### Computed mean nearest-neighbour distance and surface energy of films that contain silicon

This table collects calculated mean nearest-neighbour distance and surface energy for 10 films that contain silicon. The method throughout is MACE-MPA-0, and the program is MACE 0.3.16.

```
crystal          crystal structure    film  mean nearest-neighbour distance (Å)  surface energy (J/m²)
K2CdSiSe4(100)                 I-4  11.3 Å                               2.5833                   0.20
Si2Pb3C(100)                 I-4m2   6.2 Å                               2.4407                   0.22
CaSi2(11-20)             CdI2 type   7.7 Å                               2.5956                   0.78
Zn2SiO4(010)                  Pbam   4.7 Å                               1.8340                   0.89
NiRu2Si2Ge(110)             P4/mmm   6.3 Å                               2.4516                   1.07
WSiGe(001)                    Cmcm  11.6 Å                               2.5839                   1.48
Co2NiSi6(10-10)              P-3m1  13.1 Å                               2.2897                   1.64
NiSi(001)                     Pnma  11.2 Å                               2.2860                   1.89
TiSiC2(10-10)               P6_3mc  11.2 Å                               1.8850                   1.91
Hf2Si(100)                  I4/mcm   9.7 Å                               2.7107                   2.46
```

The mean nearest-neighbour distance does not follow the surface energy in any clear way across the crystals listed. Among these crystals the surface energy is highest for Hf2Si(100) and lowest for K2CdSiSe4(100), with values of 2.46 J/m² and 0.20 J/m².